# Change in volume per atom and distance to the site's neighbours for a set of point defects in crystals that contain phosphorus

Calculations with PET-OMat-S in UPET give the change in volume per atom and distance to the site's neighbours for each of the 15 point defects in crystals that contain phosphorus in the table.

| crystal | crystal structure | defect | change in volume (%) | mean distance to neighbours (Å) |
|---|---|---|---|---|
| Nb4AsP3 | C2 | 16.7% Si | 0.75 | 2.6213 |
| InP | zinc blende | Sr-doped, cell of 32 atoms | 2.62 | 2.8744 |
| Al2Ga2As3P | P-4m2 | Se-doped, cell of 32 atoms | 1.16 | 2.5738 |
| SrCuP | P6_3/mmc | 25% Ni | -1.03 | 2.3505 |
| In7As5P2 | R3m | 20% Ge | 0.35 | 2.7236 |
| Pt3PO4F3 | R3 | 25% N | -2.44 | 1.8022 |
| GaP | I-4m2 | Ge-doped, +2.4% biaxial strain in the (001) plane, cell of 32 atoms | 0.59 | 2.4280 |
| AlPO4 | I-4 | Ga-doped, −1% biaxial strain in the (001) plane, cell of 48 atoms | 0.08 | 1.8409 |
| Al3PN2 | P3m1 | Fe-doped, cell of 36 atoms | 0.06 | 2.0899 |
| Al5SbAs2P2 | R3m | Zn-doped, cell of 30 atoms | -0.28 | 2.4585 |
| NbP | WC type | 5.56% Cr, +1.5% biaxial strain in the (0001) plane | -0.60 | 2.4935 |
| Al2GaP3 | Cm | 25% Zn | 0.36 | 2.3793 |
| TaNbAsP | Cm | 16.7% Zr, −0.75% biaxial strain in the (010) plane | 0.74 | 2.6335 |
| Al4In2As3P3 | Cm | 11.1% Si | 0.71 | 2.5024 |
| InAgPCl | Cm | 11.1% Mg, +4.5% biaxial strain in the (10-10) plane | -0.92 | 2.5243 |

The largest distance to the site's neighbours belongs to Sr-doped InP, at 2.8744 Å. The smallest distance to the site's neighbours belongs to Pt3PO4F3 with 25% N, at 1.8022 Å. Crystals with a larger change in volume per atom tend to have a larger distance to the site's neighbours as well, though not without exception. The trend does not hold for Al2GaP3 with 25% Zn and InAgPCl with 11.1% Mg. Although Al2GaP3 with 25% Zn has the larger change in volume per atom, 0.36 % compared with -0.92 %, its distance to the site's neighbours of 2.3793 Å is smaller than that of InAgPCl with 11.1% Mg, 2.5243 Å. Among the crystals, 4 contain indium. Their mean distance to the site's neighbours is 2.6562 Å, while the other crystals have a mean of 2.3338 Å.